### Results for crystals that contain gallium: maximum zone-centre phonon frequency without LO shift, mean nearest-neighbour distance and estimated Vickers hardness

In this experiment the maximum zone-centre phonon frequency without LO shift, mean nearest-neighbour distance and estimated Vickers hardness of 12 crystals that contain gallium were computed with LDA, and VASP 6.6.1 was used for all runs. The table collects the results.

| crystal | structure | max. phonon at Γ, no LO shift (cm⁻¹) | mean nearest-neighbour distance (Å) | estimated Vickers hardness (GPa) |
|---|---|---|---|---|
| Ga2SbAs | P-4m2 | 243.95 | 2.50 | 5.2 |
| GaIn3SbP3 | R3m | 315.27 | 2.47 | 4.8 |
| GaInP2 | P-4m2 | 344.08 | 2.40 | 6.4 |
| Al4GaAs5 | Imm2 | 366.70 | 2.44 | 6.3 |
| Al3Ga2As5 | R3m | 382.39 | 2.44 | 6.4 |
| Al3Ga3As5P | P3m1 | 436.83 | 2.41 | 6.7 |
| Al2GaSbP2 | P3m1 | 438.93 | 2.39 | 5.7 |
| Al4GaP5 | Imm2 | 452.10 | 2.35 | 7.3 |
| Al2Ga2InP5 | Imm2 | 460.50 | 2.37 | 7.0 |
| GaAlN2 | P3m1 | 716.47 | 1.90 | 17.7 |
| Al5GaN6 | P31m | 738.38 | 1.88 | 18.4 |
| AlGa2N3 | P3m1 | 763.62 | 1.91 | 17.3 |

As a rule, where the estimated Vickers hardness is higher, the mean nearest-neighbour distance is smaller. Al3Ga2As5 and Al2GaSbP2 go against this tendency: Al3Ga2As5 has the higher estimated Vickers hardness (6.4 GPa against 5.7 GPa), yet its mean nearest-neighbour distance is larger, 2.44 Å against 2.39 Å. Splitting the table into the 3 crystals that contain nitrogen and the rest gives mean estimated Vickers hardness values of 17.8 GPa and 6.2 GPa. No crystal here exceeds Al5GaN6 in estimated Vickers hardness, which reaches 18.4 GPa, and none falls below GaIn3SbP3, which comes to 4.8 GPa.